For 10 crystals that contain lead, the minimum direct gap, mean nearest-neighbour distance and density were calculated with rev-vdW-DF2, using VASP. The results are given in the following table. Mean atomic masses follow from the formulas alone and are not part of the computed results.

\begin{tabular}{lrrrrr}
\hline
crystal & structure & minimum direct gap (eV) & mean nearest-neighbour distance (Å) & density (g/cm³) & mean atomic mass (u) \\
\hline
SiPbP2 & P3m1 & 0.769 & 2.3637 & 4.712 & 74.31 \\
SnPbBr4 & C2/m & 2.123 & 3.0217 & 5.119 & 107.59 \\
SnPbI6 & R3 & 0.645 & 2.9601 & 5.455 & 135.91 \\
BaPb2C2O6F2 & R-3m & 4.154 & 1.7109 & 6.502 & 54.60 \\
Zn3PbO4 & R3m & 0.938 & 2.0443 & 7.118 & 58.42 \\
SnPb3Te2Se2 & Pm & 0.251 & 3.0454 & 7.498 & 144.18 \\
VInPb2O6 & Pmm2 & 1.310 & 1.9794 & 7.632 & 67.62 \\
Pb4TeSe2S & Cm & 0.889 & 2.8511 & 8.049 & 143.30 \\
HfPbSO2 & P4/mmm & 1.520 & 2.3284 & 8.606 & 89.95 \\
CdPbO2 & C2/m & 1.553 & 2.2519 & 9.029 & 87.90 \\
\hline
\end{tabular}

Among these crystals the density is highest for CdPbO2 (9.029 g/cm³) and lowest for SiPbP2 (4.712 g/cm³). The values of the mean nearest-neighbour distance and of the density appear unrelated in this table. A nearly equal mean nearest-neighbour distance (3.0217 Å for SnPbBr4, 3.0454 Å for SnPb3Te2Se2) does not bring an equal density here: the values are 5.119 g/cm³ and 7.498 g/cm³.